The lattice parameter a, density of states near the Fermi level and density of crystals of space group P-62m that contain silicon

Below are 12 crystals of space group P-62m that contain silicon with their lattice parameter a, density of states near the Fermi level and density, calculated with PBEsol using GPAW 26.7.0. Unlike the other columns, the mean atomic mass needs no calculation. The formula gives it.

```
crystal      mean atomic mass (u)   a (Å)  DOS within 0.2 eV of the Fermi level (states/eV per atom)  density (g/cm³)
Mo6Si2Ge                       78  6.9737                                                        0.6              8.9
W6Si2Ge                       137  7.0799                                                        0.6             15.4
NbCoSi                         60  6.1375                                                        0.9              7.6
NbMnSi                         59  6.3688                                                        0.7              7.2
TiMoSi                         57  6.8727                                                        0.9              6.4
ScAgSi                         60  6.6932                                                        0.2              5.8
Ni6Si2C                        47  6.0880                                                        0.3              7.8
VCoSi                          46  5.9135                                                        1.1              6.5
Ti3Co3Si2Ge                    50  5.9839                                                        0.7              6.4
PdPtSi                        110  6.4138                                                        0.2             12.8
ZrReSi                        102  6.9356                                                        0.3             10.7
Co3W3SiGe2                    100  5.9856                                                        1.1             12.9
```

The lattice parameter a and the mean atomic mass tend to rise together in this table. A crystal with a larger lattice parameter a will most often have a higher mean atomic mass. A few may break the pattern. Not every pair follows the trend. For TiMoSi the lattice parameter a is 6.8727 Å and the mean atomic mass is 57 u. For Co3W3SiGe2 they are 5.9856 Å and 100 u. So TiMoSi has the larger lattice parameter a, but its mean atomic mass is lower. Which crystal has the largest lattice parameter a? It is W6Si2Ge, at 7.0799 Å. The smallest belongs to VCoSi, at 5.9135 Å. NbMnSi and PdPtSi have nearly equal lattice parameter a, 6.3688 Å and 6.4138 Å. Yet for NbMnSi the mean atomic mass is 59 u, and for PdPtSi it is 110 u. Compare two groups. Group one: the 4 crystals that contain cobalt, with a mean lattice parameter a of 6.0051 Å. Group two: the rest, with 6.6782 Å.